For 15 films with (110) faces that contain fluorine, the minimum direct gap, surface energy and electron affinity were calculated with PBEsol using GPAW 26.7.0, and the results are collected below.

```
crystal         crystal structure    film  minimum direct gap (eV)  surface energy (J/m²)  electron affinity (eV)
Cs2InAgF6(110)              Fm-3m   6.4 Å                    2.513                   0.29                   3.778
Cs2SiF6(110)                Fm-3m  12.5 Å                    6.558                   0.15                   1.264
CsBrF(110)                 I4/mmm   9.1 Å                    2.673                   0.09                   3.046
ZrNF(110)            half-Heusler   5.5 Å                    2.617                   1.23                   2.400
ZnF2(110)                  rutile   6.7 Å                    3.307                   0.42                   5.072
CsRbNiF6(110)               F-43m  12.3 Å                    1.496                   0.16                   5.934
KF(110)                 rock salt  16.9 Å                    4.827                   0.42                   0.816
MgZnHF3(110)                 Cmcm   9.0 Å                    5.183                   0.57                   2.520
MgF2(110)                  rutile  13.1 Å                    6.011                   0.65                   2.963
CaHF(110)            half-Heusler   9.5 Å                    4.255                   0.61                   0.906
SrF2(110)                fluorite  14.3 Å                    5.636                   0.58                   0.864
LaVN2F2(110)                 Imma   8.0 Å                    1.513                   0.60                   3.966
Na4H3F(110)                P4/mmm   9.5 Å                    3.472                   0.24                   0.834
CsF(110)                rock salt   8.4 Å                    4.448                   0.25                   0.753
Rb2NiF6(110)                Fm-3m   8.9 Å                    1.443                   0.18                   6.190
```

Values of surface energy range from 0.09 J/m² for CsBrF(110) to 1.23 J/m² for ZrNF(110). The table shows no clear relation between surface energy and minimum direct gap. For CaHF(110) and LaVN2F2(110), the surface energy is almost the same, 0.61 J/m² and 0.60 J/m², whereas the minimum direct gap is clearly different, 4.255 eV and 1.513 eV.